### Transverse speed of sound, shear modulus and linear thermal expansion coefficient at 300 K results for crystals that contain oxygen

All values in this table were calculated with PET-OMAD-S, using UPET. It covers the transverse speed of sound, shear modulus and linear thermal expansion coefficient at 300 K of 17 crystals that contain oxygen. Calculations of this kind did not show whether all of these crystals could be synthesised, and some were known only as hypothetical structures.

| crystal | structure | transverse speed of sound (km/s) | shear modulus (GPa) | linear thermal expansion at 300 K (×10⁻⁶/K) |
|---|---|---|---|---|
| Cs2HgO2 | I4/mmm | 1.28 | 9.84 | 28 |
| WMoPb2O8 | I-4 | 1.77 | 24.07 | 16 |
| SrWO4 | I4_1/a | 2.17 | 30.27 | 12 |
| Sr3PbO | Pm-3m | 2.46 | 36.41 | 17 |
| CdCO3 | R-3c | 2.67 | 35.62 | 10 |
| Lu2VAsO8 | I-4m2 | 2.87 | 53.13 | 0 |
| MgZnO2 | Cm | 3.10 | 41.01 | 3 |
| AlGa2Cu3O6 | C2/m | 3.21 | 61.10 | 6 |
| LuOF | R-3m | 3.28 | 98.68 | 11 |
| NaNbO3 | R3c | 3.41 | 52.71 | 9 |
| MgCdGe2O6 | R3 | 3.50 | 73.02 | 8 |
| Ga2O3 | C2/m | 3.52 | 73.14 | 6 |
| LiNO3 | R-3c | 3.62 | 31.67 | 37 |
| SiO2 | P3_221 | 3.97 | 40.75 | 6 |
| Mg2TiSnO6 | R3 | 4.02 | 77.49 | 8 |
| Si3GeO8 | Cmmm | 6.23 | 185.54 | 5 |
| CO2 | I-42d | 6.31 | 127.24 | 6 |

The shear modulus was highest for Si3GeO8 (185.54 GPa) and lowest for Cs2HgO2 (9.84 GPa). As a rule, where the shear modulus was higher, the transverse speed of sound was higher too. The trend did not hold for Lu2VAsO8 compared with LiNO3. Although Lu2VAsO8 had the higher shear modulus (53.13 GPa versus 31.67 GPa), its transverse speed of sound (2.87 km/s) was lower than that of LiNO3 (3.62 km/s).